Below are the mean nearest-neighbour distances of 11 crystals that contain indium. We calculated them with PET-OMat-S, using UPET. Unlike the other values, the mean atomic mass is simply worked out from the formula.

| crystal | mean atomic mass (u) | mean nearest-neighbour distance (Å) |
|---|---|---|
| Ga5InSb2AsP3 (Pm) | 73 | 2.4615 |
| In2Cu2TeS3 (C2) | 73 | 2.4113 |
| La2Ga3In9 (Cm) | 109 | 2.8804 |
| Zn2GaIn3O8 (R-3m) | 48 | 2.0708 |
| InTlCu2Se4 (P222_1) | 95 | 2.5004 |
| YSc2In2N5 (R-3m) | 48 | 2.3245 |
| AlGaIn2O6 (R3) | 42 | 1.9749 |
| Al3GaIn2N6 (Cm) | 39 | 1.9528 |
| GaInAs2 (Cm) | 84 | 2.5390 |
| AlGaIn2As4 (P-42m) | 78 | 2.5463 |
| ScInN2 (P-6m2) | 47 | 2.1686 |

La2Ga3In9 has the largest mean nearest-neighbour distance in the table, at 2.8804 Å. Al3GaIn2N6 has the smallest mean nearest-neighbour distance, at 1.9528 Å. Compare the mean atomic mass with the mean nearest-neighbour distance. In most cases the crystal whose mean atomic mass is higher also has the larger mean nearest-neighbour distance. InTlCu2Se4 and AlGaIn2As4 break the pattern. With 95 u against 78 u, InTlCu2Se4 has the higher mean atomic mass. Its mean nearest-neighbour distance of 2.5004 Å is smaller than the 2.5463 Å of AlGaIn2As4.